The substitution energy, distance to the site's neighbours and change in volume per atom of 9 tellurium-doped crystals were computed at the PET-OMat-S level with UPET. The table below collects the results.

| crystal | crystal structure | defect | substitution energy (eV) | mean distance to neighbours (Å) | change in volume (%) |
|---|---|---|---|---|---|
| Al2Ga2SbAs3 | Pmm2 | Te-doped, cell of 32 atoms | −0.3 | 2.74 | 0.40 |
| Ga3InP4 | R3m | Te-doped, cell of 32 atoms | 0.7 | 2.75 | 2.31 |
| Al4SbAsP2 | R3m | Te-doped, cell of 32 atoms | −0.4 | 2.69 | −0.04 |
| Ni3Sn2S2 | R-3m | Te-doped, cell of 28 atoms | 1.0 | 2.48 | 2.22 |
| Li4BrCl3 | Cmmm | Te-doped, cell of 32 atoms | 3.1 | 2.75 | 2.93 |
| Al3SbAsP | P3m1 | Te-doped, +2.4% biaxial strain in the (0001) plane, cell of 24 atoms | −0.3 | 2.72 | 0.15 |
| Mg2PCl | R3m | Te-doped, +1.2% biaxial strain in the (0001) plane, cell of 28 atoms | 1.5 | 2.82 | 4.65 |
| Al2AsP | P3m1 | Te-doped, +1.2% biaxial strain in the (0001) plane, cell of 36 atoms | 0.8 | 2.70 | 0.87 |
| Ga2InSb2As | P3m1 | Te-doped, cell of 24 atoms | −0.5 | 2.87 | 0.67 |

- A higher substitution energy generally went together with a larger change in volume per atom.
- Against this tendency, the change in volume per atom of Te-doped Al3SbAsP (0.15 %) was smaller than that of Te-doped Ga2InSb2As (0.67 %), even though its substitution energy was higher (−0.3 eV against −0.5 eV).
- Of all entries, the change in volume per atom of Te-doped Mg2PCl was largest (4.65 %), and that of Te-doped Al4SbAsP2 was smallest (−0.04 %).
- Averaged over the 5 crystals that contain arsenic, the change in volume per atom was 0.41 %. For the remaining crystals the mean was 3.03 %.

Defect energies were given for neutral defects, with atoms exchanged with the pure elements.